# Calculated electron affinity and ionisation energy of films that contain lithium

For 13 films that contain lithium, we calculated the electron affinity and ionisation energy with PBEsol in CP2K, and the results are collected in the table below. For the geometries, we relied on an earlier relaxation with r2SCAN.

| crystal | crystal structure | film | electron affinity (eV) | ionisation energy (eV) |
|---|---|---|---|---|
| LiBO2(010) | P2_1/c | 8.7 Å | 1.11 | 6.444 |
| Li2CN2(100) | I4/mmm | 3.7 Å | 1.32 | 5.062 |
| Li2SiO3(110) | Cmc2_1 | 9.3 Å | 1.42 | 5.712 |
| Li5AlO4(010) | Pmmn | 6.4 Å | 1.70 | 4.864 |
| Li4PH(001) | I4_1/a | 9.0 Å | 1.95 | 3.399 |
| Li5NCl2(11-20) | R-3m | 3.6 Å | 1.99 | 3.294 |
| Ba2Li2CS(11-20) | P-6m2 | 8.3 Å | 2.07 | 2.256 |
| Li2MgZrO4(100) | I-4m2 | 6.3 Å | 2.33 | 5.261 |
| LiNbO3(11-20) | R3c | 5.1 Å | 2.80 | 6.394 |
| LiHC2O2(010) | P-1 | 14.1 Å | 3.30 | 6.254 |
| LiBC(11-20) | P6_3/mmc | 6.9 Å | 3.61 | 4.635 |
| LiSbO3(11-20) | R-3 | 7.8 Å | 5.41 | 7.452 |
| LiGaPb2O6(10-10) | P-31m | 18.7 Å | 6.13 | 6.149 |

In the present data, electron affinity and ionisation energy vary largely independently of each other. Of all entries, LiSbO3(11-20) has the highest ionisation energy (7.452 eV) and Ba2Li2CS(11-20) the lowest (2.256 eV).